Calculated elastic constant C11, shear modulus, density and minimum optical phonon frequency are given for 6 crystals of space group P6_3/mcm. The calculations were done with PET-OMAD-S in UPET.

```
crystal    C11 (GPa)  shear modulus (GPa)  density (g/cm³)  min. optical phonon at Γ (cm⁻¹)
Hf3Ti2Si3      256.4                 76.4              8.9                               67
Ti2Nb3Si3      271.0                 57.1              6.2                               66
Hf3Nb2Al3      192.9                 50.9              9.0                               41
Zr3Nb2Al3      177.1                 44.5              6.0                               48
Y5Bi3          112.9                 33.9              7.9                               59
Sr6GaAs5        58.4                 19.4              4.0                               42
```

The shear modulus ranges from 19.4 GPa for Sr6GaAs5 to 76.4 GPa for Hf3Ti2Si3. In most cases, a higher shear modulus goes with a higher elastic constant C11. Exceptions may occur. One exception is Hf3Ti2Si3 compared with Ti2Nb3Si3: Hf3Ti2Si3 has the higher shear modulus of the two (76.4 GPa against 57.1 GPa), yet its elastic constant C11 is lower (256.4 GPa against 271.0 GPa).